## Calculated gap between filled and empty levels and maximum atomic spin moment for point defects in crystals that contain nitrogen

The table lists gap between filled and empty levels and maximum atomic spin moment for 7 point defects in crystals that contain nitrogen, calculated at the HISS level with the unnamed code. All crystal structures are those relaxed with HSE06 before the present runs.

| crystal | crystal structure | defect | gap between filled and empty levels (eV) | max. spin moment of an atom (μB) |
|---|---|---|---|---|
| GaN | zinc blende | Se-doped, cell of 32 atoms | 1.8 | 0.501 |
| Si2N2O | Cmc2_1 | Au-doped, cell of 40 atoms | 2.3 | 0.332 |
| ZnN6 | C2 | N vacancy (site 8 of 8), cell of 41 atoms | 3.3 | 0.220 |
| MgSiN2 | Pna2_1 | 6.25% Se | 2.2 | 0.089 |
| Si3N4 | P31c | Mg-doped, cell of 28 atoms | 2.0 | 0.621 |
| ZrZnN2 | P3m1 | Ge-doped, cell of 36 atoms | 1.3 | 0.279 |
| TaNO | C2/m | Ir-doped, cell of 36 atoms | 2.3 | 0.808 |

Knowing the gap between filled and empty levels of a crystal here says little about its maximum atomic spin moment. Among these crystals, the largest maximum atomic spin moment belongs to Ir-doped TaNO and the smallest maximum atomic spin moment to MgSiN2 with 6.25% Se.